We calculated the density of states near the Fermi level, density and mean nearest-neighbour distance of 15 crystals that contain tantalum with r2SCAN in the unnamed code. The results are collected in the table below. The mean atomic mass follows from the chemical formula alone, so it is not a calculated result.

| crystal | structure | mean atomic mass (u) | DOS within 0.2 eV of the Fermi level (states/eV per atom) | density (g/cm³) | mean nearest-neighbour distance (Å) |
|---|---|---|---|---|---|
| Y2TaP3O | Immm | 67 | 0.08 | 5.61 | 2.41 |
| TiTaSi2 | P4/mmm | 71 | 0.57 | 7.95 | 2.72 |
| ZrTaCo4Si4 | Cmmm | 62 | 0.40 | 8.02 | 2.33 |
| Zr2TaSbN4 | P-6m2 | 68 | 0.27 | 8.48 | 2.26 |
| TaSi | rock salt | 105 | 0.53 | 10.30 | 2.56 |
| Zr2Ta2CN | P3m1 | 95 | 0.55 | 10.53 | 2.22 |
| TaNb4Ru5 | C2/m | 106 | 0.67 | 11.15 | 2.64 |
| HfTaNbC3 | I4mm | 81 | 0.30 | 11.69 | 2.24 |
| TaNbMo | P3m1 | 123 | 0.89 | 11.95 | 2.77 |
| HfTaSi | Fmmm | 129 | 0.52 | 12.58 | 2.66 |
| Ta2GaC | P6_3/mmc | 111 | 0.36 | 13.01 | 2.33 |
| TaPd | CsCl type | 144 | 1.24 | 14.42 | 2.78 |
| Ta2WCN2 | Amm2 | 98 | 0.04 | 15.18 | 2.21 |
| Ta8Pd | I4/mmm | 173 | 0.70 | 16.26 | 2.83 |
| TaW2 | Fmmm | 183 | 0.43 | 18.45 | 2.74 |

The density of states near the Fermi level is highest for TaPd, at 1.24 states/eV per atom, and lowest for Ta2WCN2, at 0.04 states/eV per atom. When the crystals are compared by mean nearest-neighbour distance, those with a larger mean nearest-neighbour distance mostly also have a higher density of states near the Fermi level.

Y2TaP3O and Zr2Ta2CN do not follow this tendency. Y2TaP3O has the larger mean nearest-neighbour distance (2.41 Å against 2.22 Å), but its density of states near the Fermi level is lower (0.08 states/eV per atom against 0.55 states/eV per atom). The tendency also fails for TaW2 and TaNb4Ru5. TaW2 has the larger mean nearest-neighbour distance of the two (2.74 Å and 2.64 Å), yet the density of states near the Fermi level of TaW2, 0.43 states/eV per atom, is lower than the 0.67 states/eV per atom of TaNb4Ru5. Averaged over the 3 crystals that contain nitrogen, the density of states near the Fermi level is 0.29 states/eV per atom. Averaged over the rest, it is 0.56 states/eV per atom. For Zr2Ta2CN and Ta2WCN2, the mean nearest-neighbour distance is 2.22 Å and 2.21 Å, respectively, which is nearly the same. The density of states near the Fermi level is 0.55 states/eV per atom and 0.04 states/eV per atom, which is clearly different.